Minimum optical phonon frequency and shear modulus across crystals that contain nitrogen

We collect here the minimum optical phonon frequency and shear modulus of 11 crystals that contain nitrogen. PET-OMat-S calculations in UPET 0.3.1 provide every value.

```
crystal,structure,min. optical phonon at Γ (cm⁻¹),shear modulus (GPa)
SrZrN2,R-3m,38.38,102.8
ScIn7N8,C2/m,81.62,90.5
HfTiNbRuN4,P2/m,-155.49,101.8
ScIn5N6,P-4m2,63.97,52.2
YScGaN3,Cmmm,-200.04,108.6
ScGaN2,P4/mmm,93.47,132.3
Ta5CrC3N3,Imm2,88.76,153.1
Cr3CN2,Immm,41.47,102.7
Sc2InBN4,P2/m,-91.35,47.5
Sc4Ga3N7,C2/m,-117.49,113.6
MgGeN2,P-6m2,-82.90,65.4
```

YScGaN3 has the lowest minimum optical phonon frequency of the set and ScGaN2 the highest, with -200.04 cm⁻¹ and 93.47 cm⁻¹. Knowing the shear modulus of a crystal here tells little about its minimum optical phonon frequency. For HfTiNbRuN4 the shear modulus is 101.8 GPa and for Cr3CN2 it is 102.7 GPa, almost the same, but the minimum optical phonon frequency reaches -155.49 cm⁻¹ and 41.47 cm⁻¹ respectively.

Whenever the table gives a negative phonon frequency, it represents an imaginary one, and the corresponding structure is not stable in this form. These calculations leave open whether every crystal listed here can be made. Some exist only on paper.